Distance to the site's neighbours and density of states near the Fermi level across point defects in crystals that contain indium

Let's start with the table. It has 12 point defects in crystals that contain indium, and the distance to the site's neighbours and density of states near the Fermi level for each come from calculations with PBEsol in the unnamed code.

| crystal | crystal structure | defect | mean distance to neighbours (Å) | DOS within 0.4 eV of the Fermi level (states/eV per atom) |
|---|---|---|---|---|
| Ga3In2Sb5 | R3m | 20% Ge | 2.575 | 0.25 |
| In3Pd2 | P-3m1 | Co-doped, cell of 30 atoms | 2.811 | 0.32 |
| RbIn2Au4 | I4/mcm | Sr-doped, cell of 28 atoms | 3.314 | 0.34 |
| In4Te3 | R-3m | 16.7% Cl | 3.128 | 0.36 |
| GaIn3Sb2As2 | Pm | Se-doped, cell of 32 atoms | 2.879 | 0.38 |
| In2NiAu | C2/m | 16.7% Pt | 2.770 | 0.40 |
| InNi | CsCl type | Sn-doped, cell of 32 atoms | 2.643 | 0.47 |
| Sr2InPd2 | C2/c | 12.5% Pb | 2.810 | 0.47 |
| InP | rock salt | Sb-doped, cell of 32 atoms | 2.898 | 0.51 |
| InRh | CsCl type | 25% Ni | 2.749 | 0.56 |
| ScInCu | P6_3/mmc | Nb-doped, cell of 36 atoms | 2.990 | 0.65 |
| Ti2In5 | P4/mbm | Hf-doped, cell of 28 atoms | 3.023 | 0.65 |

If you try to match distance to the site's neighbours against density of states near the Fermi level, nothing systematic comes out here. For distance to the site's neighbours, the two ends are Sr-doped RbIn2Au4 at 3.314 Å and Ga3In2Sb5 with 20% Ge at 2.575 Å.